This table gives the density and mean nearest-neighbour distance of 10 elemental crystals. The values come from r2SCAN+rVV10 calculations run in VASP.

```
crystal  structure  density (g/cm³)  mean nearest-neighbour distance (Å)
C             Fmmm            2.268                                1.419
Sr             bcc            2.653                                4.146
P         P4_2/mnm            2.746                                2.041
Al        P6_3/mmc            2.827                                2.806
Ge        P6_3/mmc            5.334                                2.445
In            Cmce            6.708                                2.841
In             bcc            7.301                                3.237
Sn          I4/mmm            7.465                                3.255
Co        P6_3/mmc            9.236                                2.464
Ta          I4/mmm           16.382                                2.779
```

- The density varies without a clear pattern when the crystals are compared by mean nearest-neighbour distance.
- The mean nearest-neighbour distance is almost equal for Al (2.806 Å) and Ta (2.779 Å). The density is 2.827 g/cm³ for Al and 16.382 g/cm³ for Ta.
- The mean nearest-neighbour distance ranges from 1.419 Å for C to 4.146 Å for Sr.